Below are calculated effective electron mass and density for 7 crystals of space group Pnma. The method throughout is PBEsol, and the code is the unnamed code. Keep in mind that the mean atomic mass is fixed by the formula and is not an output of the calculations.

| crystal | electron mass (mₑ) | density (g/cm³) | mean atomic mass (u) |
|---|---|---|---|
| Ba2SiO4 | 0.55 | 5.57 | 52.39 |
| BaI2 | 0.56 | 5.37 | 130.38 |
| BaBr2 | 0.65 | 5.02 | 99.05 |
| BaCl2 | 0.70 | 4.08 | 69.41 |
| GeF2 | 0.96 | 4.01 | 36.88 |
| SnTeO4 | 1.08 | 4.89 | 51.72 |
| Cr2GeO4F2 | 1.36 | 4.73 | 30.96 |

The largest effective electron mass belongs to Cr2GeO4F2, with 1.36 mₑ, and the smallest effective electron mass to Ba2SiO4, with 0.55 mₑ. There is a rough trend in the table: a larger effective electron mass mostly comes with a lower mean atomic mass. For BaBr2 and Ba2SiO4 the rule breaks down. The effective electron mass is 0.65 mₑ for BaBr2 and 0.55 mₑ for Ba2SiO4, while the mean atomic mass is 99.05 u for BaBr2 and 52.39 u for Ba2SiO4, so the mean atomic mass of BaBr2 is higher. Each step down the group in BaCl2 0.70 mₑ, BaBr2 0.65 mₑ, BaI2 0.56 mₑ brings a lower value of the effective electron mass. Ba2SiO4 and BaI2 have nearly the same effective electron mass, 0.55 mₑ and 0.56 mₑ, but clearly different values of the mean atomic mass, 52.39 u and 130.38 u.